### Computed band gaps for crystals with the zinc-blende structure

For 8 crystals with the zinc-blende structure, we calculated the band gaps with AM05+SOC, using Elk 10.4.9, and the results are collected in the table below. The crystal structures used here had been relaxed beforehand with a different method, PBEsol. The column for mean atomic mass is derived from each formula and does not depend on the calculations.

| crystal | band gap (eV) | mean atomic mass (u) |
|---|---|---|
| HgTe | 0.000 | 164 |
| CdTe | 0.472 | 120 |
| PbS | 0.712 | 120 |
| ZnTe | 1.039 | 96 |
| MgTe | 2.195 | 76 |
| CdS | 1.126 | 72 |
| ZnS | 2.188 | 49 |
| MgS | 3.450 | 28 |

The largest band gap in the table belongs to MgS (3.450 eV), and the smallest belongs to HgTe (0.000 eV). There is a broad tendency for the band gap to be smaller in crystals whose mean atomic mass is higher. An exception is MgTe: its mean atomic mass is higher than that of CdS (76 u against 72 u), yet its band gap is larger (2.195 eV against 1.126 eV).